**Table of change in volume per atom, distance to the site's neighbours and maximum gap near the Fermi level for point defects in crystals that contain oxygen**

This table gives 6 point defects in crystals that contain oxygen with their change in volume per atom, distance to the site's neighbours and maximum gap near the Fermi level, calculated in CP2K with PBE+D3.

```
crystal	crystal structure	defect	change in volume (%)	mean distance to neighbours (Å)	max. gap near the Fermi level (eV)
CeO2	fluorite	25% La	3.864	2.4567	1.77
InGaZnO4	R3m	25% F	10.748	2.2322	0.67
CaSeO4	I4_1/a	Cd-doped, cell of 24 atoms	-0.772	2.4819	2.27
SrGePbO4	P2_12_12_1	N-doped, cell of 28 atoms	0.285	1.8621	1.98
Li2ZnSnO4	C2/m	25% Mg	4.959	2.1578	1.25
AlGa3O6	R3	8.33% Sn	3.318	2.1411	2.53
```

Crystals with a larger change in volume per atom mostly have a smaller maximum gap near the Fermi level, with some exceptions. One exception: the change in volume per atom of AlGa3O6 with 8.33% Sn is larger than that of Cd-doped CaSeO4, 3.318 % against −0.772 %, yet its maximum gap near the Fermi level, 2.53 eV, is larger than 2.27 eV. Of all entries, AlGa3O6 with 8.33% Sn has the largest maximum gap near the Fermi level, 2.53 eV, and InGaZnO4 with 25% F the smallest maximum gap near the Fermi level, 0.67 eV.